Calculated ionisation energy, band gap and electron affinity for films with (010) faces that contain oxygen

The table below gives the ionisation energy, band gap and electron affinity of 9 films with (010) faces that contain oxygen, as calculated with PBEsol in SIESTA. The calculations were done on structures that had previously been relaxed with PBE.

```
crystal,crystal structure,film,ionisation energy (eV),band gap (eV),electron affinity (eV)
TaNbO5(010),Cm,3.9 Å,6.546,2.604,3.94
YTaO4(010),C2/c,11.1 Å,6.967,3.592,3.38
ZrHfO4(010),Pc,15.2 Å,6.879,3.351,3.53
HfSiO4(010),Cmmm,13.1 Å,7.190,1.479,5.71
Ta2O5(010),Pmmn,6.6 Å,5.511,1.703,3.81
Si2N2O(010),Cmc2_1,11.1 Å,6.606,3.010,3.60
SiGeO4(010),Cmmm,9.3 Å,7.612,1.696,5.92
Sc2TiSiO7(010),Cm,8.8 Å,6.271,3.785,2.49
ZrTiO4(010),P2_12_12,5.1 Å,6.587,2.871,3.72
```

Of all crystals listed, Sc2TiSiO7(010) has the largest band gap, at 3.785 eV, and HfSiO4(010) the smallest, at 1.479 eV. The band gap and the electron affinity broadly run in opposite directions: the crystals with a larger band gap mostly have a smaller electron affinity. An exception is seen with TaNbO5(010) and Ta2O5(010): TaNbO5(010) has the larger band gap (2.604 eV against 1.703 eV), yet its electron affinity (3.94 eV) is larger than that of Ta2O5(010) (3.81 eV).